# Density and mean nearest-neighbour distance in crystals of four elements

The density and mean nearest-neighbour distance of 10 crystals of four elements were calculated with PBEsol in VASP and are tabulated below. The mean atomic mass is not a calculated result but follows from the chemical formula.

| crystal | mean atomic mass (u) | density (g/cm³) | mean nearest-neighbour distance (Å) |
|---|---|---|---|
| Mg4GeSnO8 (P2/m) | 30 | 4.7 | 1.9834 |
| LiZr2SbO6 (C2/m) | 41 | 4.2 | 2.0062 |
| LaScIn2O6 (R3) | 51 | 6.4 | 2.1257 |
| ScSnSbS4 (I-4m2) | 59 | 4.3 | 2.6104 |
| LaYTa2O8 (C2) | 60 | 7.8 | 1.9784 |
| Rb2Cu2Br3Cl3 (Cm) | 64 | 4.2 | 2.5689 |
| SrTiNi2Sb2 (R3m) | 83 | 6.6 | 2.5263 |
| BaCaPI (Pmm2) | 84 | 3.1 | 2.9003 |
| Fe5Ni4AgPt2 (Pmm2) | 84 | 11.5 | 2.5486 |
| ZnAlSbTe (R3m) | 85 | 4.9 | 2.6294 |

The largest mean nearest-neighbour distance, 2.9003 Å, belongs to BaCaPI, the smallest, 1.9784 Å, to LaYTa2O8. Mean atomic mass and mean nearest-neighbour distance tend to rise together, a higher mean atomic mass mostly going with a larger mean nearest-neighbour distance. SrTiNi2Sb2 departs from this: its mean atomic mass is higher than that of ScSnSbS4 (83 u against 59 u), yet its mean nearest-neighbour distance is smaller (2.5263 Å against 2.6104 Å). The mean atomic mass of ScSnSbS4 (59 u) is close to that of LaYTa2O8 (60 u), while the mean nearest-neighbour distance is 2.6104 Å and 1.9784 Å respectively.